The table lists the minimum direct gaps of 16 crystals with the spinel structure that contain oxygen, calculated with r2SCAN in VASP 6.6.1. The geometry of each crystal was taken from a previous relaxation with PBEsol. Unlike the other columns, the mean atomic mass comes from the formula alone and was not calculated.

| crystal | mean atomic mass (u) | minimum direct gap (eV) |
|---|---|---|
| In2CdO4 | 58 | 1.62 |
| MnIn2O4 | 50 | 0.95 |
| MgIn2O4 | 45 | 2.58 |
| Ga2CdO4 | 45 | 2.41 |
| Sc2CdO4 | 38 | 3.44 |
| MnGa2O4 | 37 | 1.76 |
| CdAl2O4 | 33 | 3.41 |
| MgGa2O4 | 33 | 4.04 |
| Zn2SiO4 | 32 | 3.27 |
| Mg2GeO4 | 26 | 4.05 |
| ZnAl2O4 | 26 | 4.71 |
| MgSc2O4 | 25 | 4.50 |
| MnAl2O4 | 25 | 3.24 |
| Mg2TiO4 | 23 | 5.04 |
| MgAl2O4 | 20 | 6.14 |
| Mg2SiO4 | 20 | 5.88 |

Of the crystals in the table, MgAl2O4 has the largest minimum direct gap (6.14 eV) and MnIn2O4 has the smallest minimum direct gap (0.95 eV). The mean atomic mass mostly runs against the minimum direct gap: crystals with a larger minimum direct gap generally show a lower mean atomic mass. Compare MgGa2O4 with MnAl2O4: the minimum direct gap is larger for MgGa2O4 (4.04 eV) than for MnAl2O4 (3.24 eV), while the mean atomic mass of MgGa2O4 (33 u) is higher than that of MnAl2O4 (25 u). This is an exception to the tendency. If we take only the 3 crystals that contain indium, the mean minimum direct gap is 1.72 eV. The crystals outside this group give a mean of 3.99 eV.